A look at densities of states near the Fermi level in crystals of three elements

None of the values below were measured. The densities of states near the Fermi level of these 18 crystals of three elements were calculated with TPSS in VASP. Before these calculations, the crystal structures had been relaxed with r2SCAN. The mean atomic mass is not a result of the calculations. It follows directly from the chemical formula.

```
crystal         structure  mean atomic mass (u)  DOS within 0.2 eV of the Fermi level (states/eV per atom)
HfTi2N3             P-3m1                    53                                                      0.357
CoCu2Sn           Heusler                    76                                                      0.655
GeSnPb6             P-42m                   179                                                      0.247
CuBiTe2              R-3m                   132                                                      0.307
TlHgBr3  cubic perovskite                   129                                                      0.154
Zr2InSi          P6_3/mmc                    81                                                      0.597
TiPdGe             P4/nmm                    76                                                      0.804
VIrSi2             Pmc2_1                    75                                                      0.470
Zr2InB           P6_3/mmc                    77                                                      0.685
W2SiGe               Pmmm                   117                                                      0.660
MgAuP              P4/nmm                    84                                                      0.097
Cu3SbS4             I-42m                    55                                                      0.175
Zn3Se2S              Immm                    64                                                      0.229
TiW3Si5                Cm                    82                                                      0.388
Pt3W2Ge                Cm                   171                                                      0.586
Cd4SnS5              R-3m                    73                                                      0.068
NbBrN              Pmn2_1                    62                                                      0.436
TiMo3N4              P2/m                    49                                                      0.450
```

As for density of states near the Fermi level and mean atomic mass, the table gives no sign that one tracks the other. Among the 3 crystals that contain sulfur, the mean density of states near the Fermi level is 0.157 states/eV per atom. For all the others it is 0.460 states/eV per atom. TiPdGe tops the list for density of states near the Fermi level with 0.804 states/eV per atom, while Cd4SnS5 comes last with 0.068 states/eV per atom.